We report the Drude plasma energies of 9 crystals of four elements, calculated at the PBE level with VASP. Mean atomic masses follow directly from the chemical formulae and were not computed.

| crystal | Drude plasma energy (eV) | mean atomic mass (u) |
|---|---|---|
| TiVCN (P3m1) | 3.123 | 31.2 |
| NbNiRuSi2 (I-4m2) | 3.997 | 61.8 |
| HfTi2CN2 (I4mm) | 5.612 | 52.4 |
| Zr2HfCN2 (I4mm) | 6.293 | 66.8 |
| HfNb2CN2 (I4mm) | 7.130 | 67.4 |
| CrWMoC2 (R3m) | 4.489 | 71.2 |
| TiTaAlMo (F-43m) | 1.765 | 87.9 |
| ZrPtRuSi2 (I-4m2) | 4.810 | 88.7 |
| LaRh2B2C (I4/mmm) | 4.327 | 63.1 |

Among all entries, HfNb2CN2 has the highest Drude plasma energy at 7.130 eV, while TiTaAlMo has the lowest at 1.765 eV. Across these crystals, Drude plasma energy does not follow mean atomic mass in any evident way. Despite similar mean atomic masses, 87.9 u for TiTaAlMo and 88.7 u for ZrPtRuSi2, their Drude plasma energies differ clearly: 1.765 eV against 4.810 eV.